The table below lists the density of states near the Fermi level and mean nearest-neighbour distance of 17 crystals that contain nitrogen, as calculated with PBE in SIESTA 5.4.2.

```
crystal      structure  DOS within 0.2 eV of the Fermi level (states/eV per atom)  mean nearest-neighbour distance (Å)
AlB3Sb2N2         P3m1                                                       0.19                                1.839
NiN        zinc blende                                                       0.93                                1.873
VN               P-62m                                                       0.29                                1.937
Cr2FeRuN        P4/mmm                                                       1.24                                2.037
TiNbCr2N2         P4mm                                                       0.41                                2.051
TiMoN             P3m1                                                       0.43                                2.091
TiMoN2            R-3m                                                       0.56                                2.126
TiN          rock salt                                                       0.42                                2.127
NbMoN             P3m1                                                       0.65                                2.138
HfTi3N4           Cmmm                                                       0.44                                2.157
WN           rock salt                                                       0.68                                2.185
TiNb2N3          P-6m2                                                       0.42                                2.204
NbN            WC type                                                       0.11                                2.239
Zr2TaWN2          P4mm                                                       0.87                                2.252
ScN          rock salt                                                       0.02                                2.258
RbTaCuN2         P-4m2                                                       0.63                                2.269
Sc3InN           Pm-3m                                                       0.49                                2.426
```

The mean nearest-neighbour distance and the density of states near the Fermi level show no evident connection across these crystals.